The table lists the mean nearest-neighbour distance, density and formation energy of 6 crystals that contain magnesium. The values were calculated with GAM in VASP. The mean atomic mass was not computed in the calculations. It is derived from the formula.

| crystal | mean nearest-neighbour distance (Å) | density (g/cm³) | formation energy (eV/atom) | mean atomic mass (u) |
|---|---|---|---|---|
| SrMg2O3 (Immm) | 2.1473 | 4.005 | -2.229 | 30.70 |
| BaMg2O3 (Immm) | 2.1813 | 4.694 | -2.195 | 38.99 |
| MgHF (P4/nmm) | 2.1283 | 2.467 | -1.538 | 14.77 |
| Ca2Mg4TeS5 (C2/m) | 2.6712 | 2.987 | -1.079 | 38.77 |
| Mg4Se3S (P-43m) | 2.5356 | 2.893 | -0.871 | 45.77 |
| Mg6Se5S (C2/m) | 2.7042 | 3.791 | -0.728 | 47.73 |

The formation energy of Mg6Se5S is -0.728 eV/atom. This is the highest value in the table. The formation energy of SrMg2O3 is the lowest, at -2.229 eV/atom. The table shows a tendency. The higher the formation energy, the larger the mean nearest-neighbour distance, in most cases. MgHF goes against this tendency when set beside SrMg2O3. Its formation energy is higher (-1.538 eV/atom against -2.229 eV/atom). Its mean nearest-neighbour distance is smaller (2.1283 Å against 2.1473 Å). The mean formation energy is -0.893 eV/atom for the 3 crystals that contain sulfur. It is -1.987 eV/atom for the rest.